The table lists 14 crystals that contain tantalum with their basal-plane Drude plasma energy, bulk modulus and basal-plane product of resistivity and mean free path. All values were calculated with PBEsol in the unnamed plane-wave code.

| crystal | structure | basal-plane Drude plasma energy (eV) | bulk modulus (GPa) | basal-plane product of resistivity and mean free path (×10⁻¹⁶ Ω m²) |
|---|---|---|---|---|
| TaNb2 | I4/mmm | 8.57 | 190.8 | 4.237 |
| Ta3Mo2 | I4/mmm | 7.67 | 237.4 | 5.888 |
| TaAlNiRu | P4mm | 4.75 | 210.4 | 8.301 |
| TaAlCoCu | P4mm | 5.23 | 188.4 | 8.899 |
| TaAlCoIr | P4mm | 5.32 | 242.6 | 8.977 |
| Ta2GaC | R3m | 5.86 | 213.1 | 9.373 |
| TaAlCoRu | P4mm | 4.28 | 225.1 | 10.067 |
| ZrTaNbRu3 | P4mm | 4.73 | 224.5 | 10.279 |
| Ta3NbN2 | P3m1 | 5.71 | 276.0 | 10.952 |
| TaCo2Ir | P4/mmm | 4.31 | 297.9 | 11.024 |
| TaAlCoPt | P4mm | 4.71 | 230.3 | 11.194 |
| HfTaC2 | P-3m1 | 5.01 | 266.5 | 12.300 |
| TaSiGe2 | R-3m | 5.77 | 115.2 | 12.531 |
| Zr2Ta2CN | P3m1 | 3.00 | 202.3 | 15.564 |

The bulk modulus reaches its maximum for TaCo2Ir and its minimum for TaSiGe2. The two values are 297.9 GPa and 115.2 GPa. Here the basal-plane Drude plasma energy does not follow the bulk modulus in any clear way.